The table covers 11 crystals that contain cadmium. Their formation energy and basal-plane phonon-limited electron mobility at 300 K were obtained from calculations with PBEsol in Quantum ESPRESSO. For the mobility, the bands were fitted to HSE06 in VASP, and the electron–phonon couplings come from a GGA in Quantum ESPRESSO.

| crystal | formation energy (eV/atom) | basal-plane phonon-limited electron mobility at 300 K (cm²/(V s)) |
|---|---|---|
| CdTe (wurtzite) | -0.37 | 1261.6 |
| CdSe (wurtzite) | -0.56 | 720.5 |
| Cd2SeS (P-6m2) | -0.46 | 686.5 |
| Cd2TeS (P-4m2) | -0.46 | 675.0 |
| CdS (NiAs type) | -0.50 | 469.9 |
| CdZnS2 (R3m) | -0.70 | 394.2 |
| CdZnS2 (P3m1) | -0.69 | 363.4 |
| BeCdSeS (R3m) | -0.68 | 350.9 |
| MgCdSeS (P3m1) | -0.94 | 279.8 |
| MgCdS2 (R3m) | -1.02 | 274.2 |
| MgCdS2 (P3m1) | -1.03 | 266.5 |

Crystals with a higher formation energy tend to have a higher basal-plane phonon-limited electron mobility at 300 K as well. The trend does not hold for Cd2TeS compared with CdSe. With a formation energy of -0.46 eV/atom against -0.56 eV/atom, Cd2TeS still has the lower basal-plane phonon-limited electron mobility at 300 K, 675.0 cm²/(V s) against 720.5 cm²/(V s).